This table holds calculated net spin moments per atom for 9 crystals that contain iron. The calculations used LDA and were run in FLEUR. The crystal structures were relaxed beforehand with PBEsol. Unlike the other columns, the mean atomic mass follows directly from the formula.

| crystal | structure | mean atomic mass (u) | net moment per atom (μB) |
|---|---|---|---|
| CrFeAuPt | Pmm2 | 125 | 0.000 |
| MnFePd6 | Fm-3m | 94 | 1.062 |
| FeRh | CsCl type | 79 | 2.024 |
| Fe2CoRh | Heusler | 68 | 2.086 |
| Fe2Ni9Pd | Cmmm | 62 | 0.924 |
| AlFe2Mo | I4/mmm | 59 | 0.000 |
| Fe3Co4Ni5 | Pmm2 | 58 | 1.384 |
| Fe2Ni | CdI2 type | 57 | 1.665 |
| FeB2 | P6/mmm | 26 | 0.163 |

Compare AlFe2Mo (mean atomic mass 59 u, net spin moment per atom 0.000 μB) with Fe3Co4Ni5 (mean atomic mass 58 u, net spin moment per atom 1.384 μB). The mean atomic masses are close, the net spin moments per atom clearly differ. No clear link between the mean atomic mass and the net spin moment per atom is seen here.